### Calculated mean nearest-neighbour distance, density and band gap of crystals that contain chlorine

Table 1 lists the mean nearest-neighbour distance, density and band gap of 11 crystals that contain chlorine, calculated at the revTPSS level with VASP. From the formula alone, the mean atomic mass is fixed, so it is not a computed result.

```
crystal              mean atomic mass (u)  mean nearest-neighbour distance (Å)  density (g/cm³)  band gap (eV)
Li2ClF (P4/mmm)                      17.1                               2.3077            2.191          6.754
AgCl (rock salt)                     71.7                               2.7605            5.657          0.914
Na2HCl (R-3m)                        20.6                               2.5992            1.841          4.536
Cs2Ga2Br3Cl3 (Fmm2)                  75.1                               2.7771            3.934          1.260
Cs2In2Br3Cl3 (Fmm2)                  84.2                               2.9165            3.850          1.187
CaCl2 (fluorite)                     37.0                               2.9120            2.424          5.152
CsMgCl3 (P6_3/mmc)                   52.7                               2.7454            2.988          5.582
Cs2WCl6 (Fm-3m)                      73.6                               2.6681            3.915          0.000
Ca3PCl3 (Pm-3m)                      36.8                               2.8443            2.323          1.944
YBi2ClO4 (P4/mmm)                    75.8                               2.3934            7.584          1.367
NaCl (rock salt)                     29.2                               2.8287            2.144          5.381
```

Of all entries, Li2ClF has the largest band gap (6.754 eV) and Cs2WCl6 the smallest (0.000 eV). Crystals with a higher mean atomic mass tend to have a smaller band gap.

For CsMgCl3 and Na2HCl, the trend does not hold: the mean atomic mass is 52.7 u for CsMgCl3 and 20.6 u for Na2HCl, whereas the band gap is 5.582 eV and 4.536 eV, respectively, so the band gap of CsMgCl3 is larger. CaCl2 and Ca3PCl3 have nearly the same mean atomic mass (37.0 u and 36.8 u) but clearly different band gaps (5.152 eV and 1.944 eV).